These 17 single layers are listed with their band gap, electron affinity and ionisation energy, which we calculated with HSE06 in the unnamed code. Structure relaxation was done first, with PBEsol, and the values here build on those structures.

```
crystal,band gap (eV),electron affinity (eV),ionisation energy (eV)
SnBi2Te4,1.1,4.2,5.309
Ga3Te2Se,2.3,3.2,5.546
Ga3Te2S,2.4,3.2,5.673
Bi2Te2Se,1.4,4.4,5.771
AlInSe2,2.3,3.5,5.787
AlGaIn2Se4,2.3,3.5,5.814
GaInSe2,2.1,3.7,5.820
ZrSe2,1.0,5.0,6.042
Pd2Pt2Br7Cl,2.5,4.4,6.923
PdPtCl4,2.8,4.6,7.343
SnS2,2.5,4.9,7.373
Li3Ga2FeS6,2.2,5.2,7.394
MnNiCl4,3.5,4.0,7.523
Li3ScGa2S6,3.6,4.1,7.628
Li3Ga2InS6,3.6,4.1,7.661
InClO,4.3,4.5,8.729
SnO2,4.4,5.2,9.599
```

The ionisation energy spans from SnBi2Te4, at 5.309 eV, to SnO2, at 9.599 eV. Crystals with a higher ionisation energy tend to have a larger band gap as well, though not in every case. ZrSe2 breaks this: its ionisation energy is higher than that of Ga3Te2Se, 6.042 eV against 5.546 eV, yet its band gap is smaller, 1.0 eV against 2.3 eV. For the 4 crystals that contain tellurium, the mean ionisation energy comes to 5.575 eV. The others average 7.203 eV.